### Calculated change in volume per atom, substitution energy and density of states near the Fermi level of antimony-doped crystals

All change in volume per atom, substitution energy and density of states near the Fermi level values for the 16 antimony-doped crystals below were calculated in the unnamed plane-wave code at the PBE level.

| crystal | crystal structure | defect | change in volume (%) | substitution energy (eV) | DOS within 0.4 eV of the Fermi level (states/eV per atom) |
|---|---|---|---|---|---|
| Si2GeSnC2 | P3m1 | Sb-doped, cell of 54 atoms | 0.94 | 1.515 | 0.145 |
| TiSi | Pnma | Sb-doped, cell of 32 atoms | 2.25 | 1.912 | 0.445 |
| NiPtIr2Si4 | Pm | Sb-doped, cell of 32 atoms | 2.23 | 1.675 | 0.265 |
| CdSnTe3 | R3m | Sb-doped, cell of 35 atoms | 0.10 | 0.208 | 0.593 |
| LiRh2Si2 | P4/mbm | Sb-doped, cell of 30 atoms | 2.93 | 1.980 | 0.307 |
| Sn4As3P | Pm-3m | Sb-doped, cell of 32 atoms | 0.14 | 0.181 | 0.370 |
| Li3Ag3Sn2 | Pmm2 | Sb-doped, cell of 32 atoms | 0.30 | -0.177 | 0.266 |
| La5Pb3 | P6_3/mcm | Sb-doped, cell of 32 atoms | -0.68 | -1.153 | 1.105 |
| Pt3IrSi4 | Pm | Sb-doped, cell of 32 atoms | 2.36 | 1.772 | 0.250 |
| WMoSi2Ge2 | Cmmm | Sb-doped, cell of 36 atoms | 1.56 | 1.524 | 0.215 |
| CdPbTe2 | R-3m | Sb-doped, cell of 28 atoms | -0.54 | 1.072 | 0.220 |
| GeSn | R-3m | Sb-doped, cell of 28 atoms | 0.52 | 0.029 | 0.207 |
| SiSn | Pmma | Sb-doped, cell of 32 atoms | 0.31 | 0.411 | 0.166 |
| SiGe2Pb | R3m | Sb-doped, cell of 28 atoms | 2.45 | 0.256 | 0.214 |
| Si4GeSn3 | Cm | Sb-doped, cell of 32 atoms | 1.72 | 0.567 | 0.139 |
| W3Si4Ge2 | C2/m | Sb-doped, cell of 27 atoms | 2.70 | 2.317 | 0.212 |

The change in volume per atom and the substitution energy tend to rise together: where the change in volume per atom is larger, the substitution energy is mostly higher too. Sb-doped GeSn and Sb-doped CdPbTe2 go against this: Sb-doped GeSn has the larger change in volume per atom of the two (0.52 % against -0.54 %), yet its substitution energy is lower (0.029 eV against 1.072 eV). The comparison of Sb-doped SiGe2Pb with Sb-doped WMoSi2Ge2 yields an exception too, because the change in volume per atom of Sb-doped SiGe2Pb is larger (2.45 % against 1.56 %) and yet its substitution energy is lower, 0.256 eV as opposed to 1.524 eV for Sb-doped WMoSi2Ge2. Only neutral defects are treated, and the energies assume that atoms are exchanged with the pure elements.